The table below lists the longitudinal speed of sound, elastic constant C12 and transverse speed of sound of 8 crystals that contain aluminium, all of which were calculated with revPBE in GPAW 26.7.0.

| crystal | structure | longitudinal speed of sound (km/s) | C12 (GPa) | transverse speed of sound (km/s) |
|---|---|---|---|---|
| InAlSb2 | P-4m2 | 3.9 | 16 | 2.2 |
| AlSb | wurtzite | 4.6 | 30 | 2.7 |
| Al2SbAs | P3m1 | 5.0 | 34 | 2.9 |
| Al2SbAs | P-4m2 | 5.1 | 20 | 3.0 |
| GaAlAs2 | P3m1 | 5.2 | 40 | 3.0 |
| GaAlP2 | P3m1 | 6.7 | 50 | 3.9 |
| VAlFe2 | Heusler | 7.7 | 120 | 4.5 |
| AlN | zinc blende | 10.5 | 144 | 6.1 |

The longitudinal speed of sound and the elastic constant C12 appear to be linked, since a higher longitudinal speed of sound generally comes with a higher elastic constant C12 in this set. When Al2SbAs (P-4m2) and AlSb are compared, the tendency is reversed: Al2SbAs (P-4m2) has the higher longitudinal speed of sound, 5.1 km/s against 4.6 km/s, yet its elastic constant C12 is lower, 20 GPa against 30 GPa.